### Crystals of two elements: shear modulus, Debye temperature, Poisson's ratio and density

The table lists shear modulus, Debye temperature, Poisson's ratio and density for 14 crystals of two elements. We compute every value with optB86b-vdW, running VASP 6.6.1.

| crystal | structure | shear modulus (GPa) | elastic Debye temperature (K) | Poisson's ratio | density (g/cm³) |
|---|---|---|---|---|---|
| PtSn2 | fluorite | 24 | 180 | 0.388 | 10.4 |
| SnSb | rock salt | 26 | 212 | 0.292 | 6.9 |
| LiZn | Fd-3m | 27 | 345 | 0.246 | 4.2 |
| ThBi | CsCl type | 30 | 170 | 0.330 | 12.2 |
| ThSn3 | Cu3Au type | 33 | 210 | 0.307 | 9.2 |
| MgO | wurtzite | 44 | 581 | 0.330 | 2.8 |
| AlP | zinc blende | 47 | 542 | 0.267 | 2.3 |
| InN | zinc blende | 50 | 361 | 0.327 | 6.8 |
| Rh2Sb | antifluorite | 53 | 293 | 0.360 | 10.0 |
| YAs | rock salt | 54 | 353 | 0.227 | 5.6 |
| Al2Cu | antifluorite | 56 | 487 | 0.259 | 4.1 |
| AlCo | CsCl type | 113 | 625 | 0.248 | 6.3 |
| CrN | I4/mmm | 146 | 777 | 0.269 | 6.3 |
| SiC | zinc blende | 185 | 1143 | 0.165 | 3.2 |

When the Debye temperature goes up, the density mostly goes down. Not every pair follows it. CrN has a Debye temperature of 777 K and Al2Cu one of 487 K, but the density of CrN is 6.3 g/cm³, which is higher than the 4.1 g/cm³ of Al2Cu.

Another pair that doesn't fit is AlCo and LiZn. If you put their numbers side by side, the Debye temperature is 625 K for AlCo and 345 K for LiZn, so AlCo has the higher Debye temperature. The density, though, is 6.3 g/cm³ for AlCo and 4.2 g/cm³ for LiZn, which makes it higher for AlCo. ThBi has the highest density in the table, 12.2 g/cm³, and AlP has the lowest, 2.3 g/cm³. Group the 3 crystals that contain tin together, and their mean density comes to 8.8 g/cm³. The rest come to 5.8 g/cm³.